The table lists the volume per atom and density of 13 crystals that contain beryllium, calculated with PBE in VASP. The mean atomic mass is derived from the formula alone.

\begin{tabular}{lrrrr}
\hline
crystal & structure & volume per atom (Å³) & mean atomic mass (u) & density (g/cm³) \\
\hline
BeTe3 & Im-3m & 27.1 & 98.0 & 6.0 \\
Cs2BeSe2 & P6/mmm & 38.8 & 86.6 & 3.7 \\
Be3Te4 & P-42m & 25.4 & 76.8 & 5.0 \\
MnBe3Te4 & P-43m & 24.9 & 74.0 & 4.9 \\
Be2Ir & P6/mmm & 10.1 & 70.1 & 11.5 \\
Be3GaSb3 & P6/mmm & 39.0 & 66.0 & 2.8 \\
ZnBe3Se4 & P-4m2 & 19.1 & 51.0 & 4.4 \\
LuBeSi4 & P4/mmm & 16.4 & 49.4 & 5.0 \\
YBe & CsCl type & 19.9 & 49.0 & 4.1 \\
Be2SbP3 & P4/mmm & 21.1 & 38.8 & 3.1 \\
Be2As & R-3m & 13.3 & 31.0 & 3.9 \\
Be3NiS4 & P-43m & 15.0 & 26.7 & 3.0 \\
Be2B3 & Cmmm & 7.7 & 10.1 & 2.2 \\
\hline
\end{tabular}

In most cases, a crystal with a higher mean atomic mass also has a larger volume per atom. Be2Ir runs against this: its mean atomic mass is higher than that of Be2SbP3 (70.1 u against 38.8 u), yet its volume per atom is smaller (10.1 Å³ against 21.1 Å³). A further exception: Be3Te4 has a higher mean atomic mass than Be3GaSb3 (76.8 u against 66.0 u), while the volume per atom of Be3Te4 (25.4 Å³) is smaller than that of Be3GaSb3 (39.0 Å³).